The table lists density and mean nearest-neighbour distance for 14 crystals that contain tungsten, calculated with PBEsol in GPAW. The mean atomic mass in the table comes from the formula of each crystal rather than from the calculations.

```
crystal              mean atomic mass (u)  density (g/cm³)  mean nearest-neighbour distance (Å)
VW2Si4Ge2 (C2/m)                    75.14            9.126                                2.584
W2MoSi6 (C222)                      70.24            8.751                                2.558
Hf2WSiO8 (I-4m2)                    58.07            8.204                                1.821
CrW2MoO12 (Pmm2)                    44.23            5.393                                1.744
TiAlW2 (Heusler)                   110.63           12.030                                2.707
NbWO5 (Pmmm)                        50.96            6.347                                1.908
WTe2 (Pa-3)                        146.35           10.165                                2.712
CaWO4 (I4_1/a)                      47.99            6.229                                1.894
ZrWC (Ima2)                         95.69           12.227                                2.390
Ti4Ta2WMoSi8 (Amm2)                 66.11            7.444                                2.606
WMoGe2 (P-3m1)                     106.26           11.360                                2.561
TaNb3W4 (Cmmm)                     149.38           15.049                                2.735
Ru3W (Pmmm)                        121.76           14.489                                2.671
TaW3 (R-3m)                        183.12           18.395                                2.770
```

On the whole, mean nearest-neighbour distance and mean atomic mass rise together in this table: where the mean nearest-neighbour distance is larger, the mean atomic mass is mostly higher too. The comparison of Ti4Ta2WMoSi8 with ZrWC runs against the tendency: the mean nearest-neighbour distance of Ti4Ta2WMoSi8 is larger (2.606 Å against 2.390 Å), whereas its mean atomic mass is lower (66.11 u against 95.69 u). The mean nearest-neighbour distance ranges from 1.744 Å for CrW2MoO12 to 2.770 Å for TaW3.